**Density of states near the Fermi level and Fermi velocity of crystals that contain silver**

Calculated with revPBE in SIESTA: density of states near the Fermi level and Fermi velocity of 11 crystals that contain silver. These results say nothing about whether each crystal can be made. A few exist only on paper.

```
crystal            DOS within 0.2 eV of the Fermi level (states/eV per atom)  mean Fermi velocity (×10⁵ m/s)
AgPt (R-3m)                                                              0.4                            8.03
TiAg (P4/nmm)                                                            0.6                            3.70
Al2AgPd (Heusler)                                                        0.2                           12.59
ZnAg (CsCl type)                                                         0.2                           14.11
AlAgPtRu (F-43m)                                                         1.0                            3.28
LiAg (CsCl type)                                                         0.3                            9.21
AlNiAgPt (F-43m)                                                         0.5                            5.61
Ag2Au (CdI2 type)                                                        0.3                           13.06
CdAg (WC type)                                                           0.3                           12.61
AlAg (CsCl type)                                                         0.4                            9.77
CuAgIrRu (P3m1)                                                          0.8                            4.44
```

Mostly, the Fermi velocity is lower in crystals whose density of states near the Fermi level is higher. Ag2Au and Al2AgPd go against this. Ag2Au has the higher density of states near the Fermi level (0.3 states/eV per atom against 0.2 states/eV per atom), yet its Fermi velocity is higher: 13.06 ×10⁵ m/s against 12.59 ×10⁵ m/s.